## Densities of states near the Fermi level for a set of crystals that contain antimony

Listed: densities of states near the Fermi level of 9 crystals that contain antimony, computed with PBE in FLEUR. Relaxation of the structures was done earlier, with PBEsol, a different method. The mean atomic mass column is fixed by composition and is not a result of the calculations.

| crystal | structure | mean atomic mass (u) | DOS within 0.2 eV of the Fermi level (states/eV per atom) |
|---|---|---|---|
| MgCuSb | half-Heusler | 69.87 | 0.144 |
| B3SbN2 | I-4m2 | 30.37 | 0.211 |
| Ga3SbN4 | P-43m | 48.37 | 0.255 |
| MgSb2 | P2_1/m | 89.27 | 0.330 |
| AuPdSn4Sb4 | C222 | 126.53 | 0.475 |
| SnSb | Pmna | 120.23 | 0.504 |
| Pb5Sb | R32 | 192.96 | 0.520 |
| CrSb2 | Pnnm | 98.51 | 0.538 |
| WSb2 | Pnnm | 142.45 | 0.790 |

WSb2 has the highest density of states near the Fermi level in the table, at 0.790 states/eV per atom. MgCuSb has the lowest, at 0.144 states/eV per atom. Where the mean atomic mass is higher, the density of states near the Fermi level is usually higher as well. The trend is not followed by AuPdSn4Sb4 and CrSb2. The mean atomic mass of AuPdSn4Sb4 is higher (126.53 u, against 98.51 u for CrSb2), while the density of states near the Fermi level of AuPdSn4Sb4, at 0.475 states/eV per atom, is lower than the 0.538 states/eV per atom of CrSb2.